# Table of work function and density of states near the Fermi level for films with (100) faces

The work function and density of states near the Fermi level of 8 films with (100) faces follow. They were calculated with SIESTA 5.4.2, using vdW-DF-C09. The crystal structures were relaxed beforehand with a different method, r2SCAN.

```
crystal        crystal structure    film  work function (eV)  DOS within 0.2 eV of the Fermi level (states/eV per atom)
CoNi2Si6(100)               Immm   7.6 Å                 4.9                                                       0.28
ZnGaCuIr(100)              I-4m2   9.5 Å                 4.4                                                       0.34
VWN2(100)                   Imm2   9.8 Å                 4.3                                                       0.47
AlNi(100)                   C2/m  10.7 Å                 4.3                                                       0.59
Al4RuMo(100)                Cmmm   9.0 Å                 4.3                                                       0.88
LaRhGe3(100)                I4mm   8.8 Å                 4.0                                                       0.49
Ti2Cu(100)                I4/mmm   5.8 Å                 3.1                                                       1.38
TiSi(100)                   Pnma   9.7 Å                 2.8                                                       0.56
```

The largest work function belongs to CoNi2Si6(100), at 4.9 eV. The smallest work function belongs to TiSi(100), at 2.8 eV. There is a negative tendency. Where the density of states near the Fermi level is higher, the work function is mostly smaller. Compare AlNi(100) and LaRhGe3(100). The density of states near the Fermi level of AlNi(100) is higher: 0.59 states/eV per atom against 0.49 states/eV per atom. But its work function is larger: 4.3 eV against 4.0 eV.